The density and transverse speed of sound of crystals of space group R-3

The table below lists the density and transverse speed of sound of 17 crystals of space group R-3, all calculated with SevenNet-0 in SevenNet 0.13.0.

```
crystal	density (g/cm³)	transverse speed of sound (km/s)
MgHfO3	7.1	3.102
Ba8ZrHfO12	6.2	2.433
ZrZnO3	5.6	2.268
SnPb6Te7	7.6	1.679
Al2O3	3.7	5.676
SnPbB2O6	5.9	2.614
In2O3	6.6	2.774
TiMnO3	4.5	3.325
Ca3MgTe8	4.7	0.879
BaSbO3	6.5	2.763
MnCoO3	5.4	2.974
ZnGeO3	6.0	2.451
VGaO3	5.4	2.931
NaPF6	2.5	1.870
Na2NbSbO6	4.9	3.831
CaAl2SnO6	4.0	3.827
Ba2ZnB6O12	3.9	2.485
```

Of all the crystals in the table, SnPb6Te7 has the highest density at 7.6 g/cm³, while NaPF6 has the lowest density at 2.5 g/cm³. Sorting by density leaves the transverse speed of sound scattered without a clear pattern.